# Crystals that contain germanium compared by elastic constant C12, elastic constant C44 and maximum zone-centre phonon frequency without LO shift

Below are elastic constant C12, elastic constant C44 and maximum zone-centre phonon frequency without LO shift for 12 crystals that contain germanium. All values come from rev-vdW-DF2 calculations run in VASP 6.6.1.

```
crystal	structure	C12 (GPa)	C44 (GPa)	max. phonon at Γ, no LO shift (cm⁻¹)
Ge3Te2Se	P3m1	20	32	182
La2GeCl2	R-3m	22	11	201
GeSe2	CdI2 type	41	9	264
La2GeBr2	R-3m	19	10	183
HgGeSe	P3m1	7	11	180
Ge2TeSe	P4/mmm	54	26	88
GePbBr6	P312	10	0	205
AlGePS	P3m1	28	11	437
GePbO2	P4/nmm	83	20	496
GeSnO2	P4/nmm	98	17	523
GeSnTeS	R3m	23	32	195
GePbC2	P-6m2	133	12	761
```

A higher elastic constant C12 tends to come with a higher maximum zone-centre phonon frequency without LO shift. Compare Ge2TeSe and GePbBr6. With 54 GPa, the elastic constant C12 of Ge2TeSe is higher than the 10 GPa of GePbBr6, yet its maximum zone-centre phonon frequency without LO shift, 88 cm⁻¹, is lower than 205 cm⁻¹.